This table holds calculated volume per atom and band gap for 10 crystals that contain lead. I ran the calculations in VASP at the AM05 level.

```
crystal	volume per atom (Å³)	band gap (eV)
NbInPb2O6 (P4/mmm)	13.77	0.9
NbGaPb2O6 (P4/mmm)	12.55	1.2
SnPbSe2 (P4/mmm)	27.62	0.0
BaZr2PbO6 (Pmm2)	14.61	3.4
PbSe (rock salt)	28.75	0.3
Si5Ge6Pb (P3m1)	22.98	0.0
Ge2Sn2Pb3C3 (R3m)	21.95	0.0
NbAlPb2O6 (P4/mmm)	12.15	0.8
CdPbAs2 (I-42d)	29.87	0.0
Ru3Pb2Se2 (R-3m)	18.93	0.0
```

In most pairs of crystals, the one with the larger volume per atom has the smaller band gap. One deviation concerns BaZr2PbO6 and NbAlPb2O6: with 14.61 Å³ against 12.15 Å³, BaZr2PbO6 has the larger volume per atom, yet its band gap, 3.4 eV, is larger than the 0.8 eV of NbAlPb2O6. In the series NbAlPb2O6 0.8 eV, NbGaPb2O6 1.2 eV, NbInPb2O6 0.9 eV, only one element changes, but the band gap neither rises nor falls all the way. I split the table into the 4 crystals that contain oxygen and the others. The mean band gap is 1.6 eV for the first group and 0.0 eV for the second.